**Effective electron mass and band gap of crystals of space group Fmmm**

We take 9 crystals of space group Fmmm and compare their effective electron mass and band gap, calculated with PBE using VASP.

| crystal | electron mass (mₑ) | band gap (eV) |
|---|---|---|
| TaSbN2O | 0.224 | 0.368 |
| Cs3K3Br2O2 | 0.348 | 0.481 |
| ScAlIn2N4 | 0.139 | 0.904 |
| YScIn2N4 | 0.187 | 1.174 |
| CsInTeSe | 0.412 | 1.460 |
| CsAlTeSe | 0.456 | 2.154 |
| SnSiO4 | 0.510 | 2.159 |
| Si6GeSnO16 | 0.362 | 3.254 |
| CsSnPbF5 | 0.663 | 3.347 |

The effective electron mass spans from ScAlIn2N4, at 0.139 mₑ, to CsSnPbF5, at 0.663 mₑ. As the band gap goes up, the effective electron mass mostly goes up with it. ScAlIn2N4 breaks this: its band gap is larger than that of TaSbN2O, 0.904 eV against 0.368 eV, yet its effective electron mass is smaller, 0.139 mₑ against 0.224 mₑ.

PBE tends to give band gaps that are smaller than measured.